# Table of band gaps for crystals that contain oxygen

Calculations with r2SCAN in VASP yield the band gaps of 18 crystals that contain oxygen, which the table collects. The structures entering these calculations are those obtained earlier by relaxation with PBEsol. Mean atomic masses are given by the formula of each crystal and are not calculated results.

| crystal | mean atomic mass (u) | band gap (eV) |
|---|---|---|
| HfSi2O6 (C2) | 36.7 | 5.72 |
| HfSnO4 (Pnc2) | 60.2 | 3.75 |
| ScTaO4 (P2_1) | 48.3 | 3.61 |
| NaScHf2O6 (Pmm2) | 52.1 | 3.51 |
| NaLaMoO5 (P4/nmm) | 42.2 | 3.35 |
| HfTi3O8 (P-4m2) | 37.5 | 2.74 |
| ZrTiO4 (I-4m2) | 33.8 | 2.62 |
| In6TeO12 (R-3) | 53.1 | 1.78 |
| TaNbO5 (I4mm) | 50.6 | 1.73 |
| Zn5CdO6 (R3) | 44.6 | 0.91 |
| Ba2La2MnO6 (I4/mmm) | 63.9 | 0.00 |
| TaWO4 (Cmmm) | 71.5 | 0.00 |
| Nb2PNO (P2/m) | 49.4 | 0.00 |
| Li2CoNiO4 (Imma) | 24.4 | 0.00 |
| SrCaRuO4 (I4mm) | 41.8 | 0.00 |
| BaFe2SnO6 (P4/mmm) | 46.4 | 0.00 |
| DyZnPO (R-3m) | 68.7 | 0.00 |
| Sr2HfNbO6 (P4/mmm) | 54.3 | 0.00 |

The table shows no clear relation between band gap and mean atomic mass. Taking the 5 crystals that contain hafnium as a group, their mean band gap is 3.14 eV, against 1.08 eV for all others.